# Crystals that contain tungsten: Debye temperature, elastic constant C12 and maximum zone-centre phonon frequency without LO shift

This memo covers 11 crystals that contain tungsten. For each, Debye temperature, elastic constant C12 and maximum zone-centre phonon frequency without LO shift were calculated with PET-OMat-S, using UPET.

```
crystal            elastic Debye temperature (K)  C12 (GPa)  max. phonon at Γ, no LO shift (cm⁻¹)
Zr2WMo3N6 (P3m1)                             673     155.26                                   834
WMoSi2C4 (P3m1)                              477     120.50                                   787
Cr3Al2WC2 (P3m1)                             562      82.18                                   648
TaCr2WN2 (P4mm)                              512     334.46                                   577
WMo2N3 (P6_3/mmc)                            668     217.70                                   568
Zr2WSi2 (P4/mbm)                             478     105.60                                   435
NbCo4W (F-43m)                               457     159.25                                   374
TaNi6W (P-6m2)                               401     190.83                                   261
TiV2W (Heusler)                              258     142.77                                   255
TiCu2W (P4/mmm)                              326     147.09                                   236
TaW6 (R-3)                                   335     196.34                                   195
```

The Debye temperature ranges from 258 K for TiV2W to 673 K for Zr2WMo3N6. The trend is positive. Crystals whose maximum zone-centre phonon frequency without LO shift is higher usually show a higher Debye temperature.

An exception: WMoSi2C4 has a higher maximum zone-centre phonon frequency without LO shift than WMo2N3 (787 cm⁻¹, 568 cm⁻¹), but a lower Debye temperature (477 K, 668 K). For crystals that contain nitrogen (3 of them), the average Debye temperature is 618 K. For the others it is 412 K.